## Calculated minimum direct gap, surface energy and electron affinity for films with (11-20) faces

Below are calculated minimum direct gap, surface energy and electron affinity for 13 films with (11-20) faces. Method: PBEsol+D3(BJ), program: SIESTA.

<table>
<tr><th>crystal</th><th>crystal structure</th><th>film</th><th>minimum direct gap (eV)</th><th>surface energy (J/m²)</th><th>electron affinity (eV)</th></tr>
<tr><td>In2S3(11-20)</td><td>R-3c</td><td>6.6 Å</td><td>0.775</td><td>0.80</td><td>5.2</td></tr>
<tr><td>RbLaF4(11-20)</td><td>R-3m</td><td>8.3 Å</td><td>6.188</td><td>0.65</td><td>0.6</td></tr>
<tr><td>Zn2AsBr(11-20)</td><td>R3m</td><td>6.1 Å</td><td>1.627</td><td>0.55</td><td>3.6</td></tr>
<tr><td>CdZnS2(11-20)</td><td>P3m1</td><td>5.9 Å</td><td>2.530</td><td>0.71</td><td>3.6</td></tr>
<tr><td>ZnCdSe2(11-20)</td><td>R3m</td><td>8.3 Å</td><td>1.809</td><td>0.63</td><td>4.0</td></tr>
<tr><td>Sr2IN(11-20)</td><td>R-3m</td><td>4.0 Å</td><td>1.575</td><td>0.70</td><td>0.9</td></tr>
<tr><td>MgHgS2(11-20)</td><td>R3m</td><td>8.1 Å</td><td>1.902</td><td>0.69</td><td>4.3</td></tr>
<tr><td>LaAgF4(11-20)</td><td>R-3m</td><td>4.1 Å</td><td>3.747</td><td>0.75</td><td>3.0</td></tr>
<tr><td>AlInP2(11-20)</td><td>R3m</td><td>4.0 Å</td><td>2.084</td><td>0.92</td><td>3.7</td></tr>
<tr><td>Zn3Cd2S5(11-20)</td><td>R3m</td><td>5.9 Å</td><td>2.539</td><td>0.76</td><td>3.6</td></tr>
<tr><td>MgZnO2(11-20)</td><td>P3m1</td><td>8.2 Å</td><td>2.241</td><td>1.77</td><td>3.4</td></tr>
<tr><td>CdS(11-20)</td><td>wurtzite</td><td>6.2 Å</td><td>2.271</td><td>0.70</td><td>3.7</td></tr>
<tr><td>Cd2HgS3(11-20)</td><td>P3m1</td><td>4.1 Å</td><td>2.019</td><td>0.59</td><td>3.7</td></tr>
</table>

Of all the crystals here, Zn2AsBr(11-20) has the lowest surface energy, 0.55 J/m², and MgZnO2(11-20) the highest, 1.77 J/m². Sorting by surface energy tells little about minimum direct gap. The two look unrelated in this set.